Using PET-OMat-S in UPET 0.3.1, the bulk modulus, shear modulus, elastic constant C44 and elastic constant C11 were calculated for 11 crystals of space group I-43d, and these values make up the table below.

```
crystal  bulk modulus (GPa)  shear modulus (GPa)  C44 (GPa)  C11 (GPa)
Si3N4                   251               162.34     214.77      392.4
Hf3P4                   131                61.09      58.18      219.1
Hf3As4                  120                50.35      45.18      199.1
Hf3N4                   146                30.16      48.22      165.5
Zr3N4                   116                22.11      41.23      127.5
Sn3N4                    91                43.47      77.91      114.3
Sr4P3                    38                19.12      13.82       79.0
Sr4As3                   34                16.96      12.01       71.2
Sr4Sn3                   31                12.66       8.09       62.5
Sr4Pb3                   25                 5.83       1.52       52.8
Si3Sb4                   38                14.98      24.35       47.7
```

Crystals with a higher shear modulus tend to have a higher bulk modulus as well, although this is a general tendency and not a strict rule. An example that breaks the trend is Hf3As4, whose shear modulus of 50.35 GPa is higher than the 30.16 GPa of Hf3N4, but whose bulk modulus of 120 GPa is lower than the 146 GPa of Hf3N4. In the series Hf3N4 146 GPa, Hf3P4 131 GPa, Hf3As4 120 GPa, only one element changes as it moves down a group of the periodic table, and the bulk modulus falls at each step.